We calculate density of states near the Fermi level and work function for 6 films that contain silicon with revPBE, running Quantum ESPRESSO, and list the results below. We take structures that were relaxed beforehand with PBE, not with the method of these calculations.

| crystal | crystal structure | film | DOS within 0.2 eV of the Fermi level (states/eV per atom) | work function (eV) |
|---|---|---|---|---|
| ScVSi4(110) | F222 | 8.4 Å | 0.722 | 3.65 |
| TiNbSiGe(010) | Cm | 5.4 Å | 0.579 | 4.10 |
| Si4SnC(11-20) | – | 7 Å, Sn at the surface | 0.217 | 4.19 |
| NiSi(001) | – | 8 Å, Si at the surface | 0.526 | 4.44 |
| W2MoSi6(110) | C2/m | 8.5 Å | 0.377 | 4.51 |
| Si5C(11-20) | – | 7 Å, Si at the surface | 0.188 | 4.79 |

The density of states near the Fermi level and the work function tend to move in opposite directions: a higher density of states near the Fermi level usually comes with a smaller work function. Not every pair follows the pattern. For NiSi(001) and Si4SnC(11-20), the densities of states near the Fermi level are 0.526 states/eV per atom and 0.217 states/eV per atom, so NiSi(001) has the higher density of states near the Fermi level, yet the work functions are 4.44 eV and 4.19 eV, and the work function of NiSi(001) is the larger one. Si5C(11-20) has the largest work function in the table, at 4.79 eV, and ScVSi4(110) the smallest, at 3.65 eV.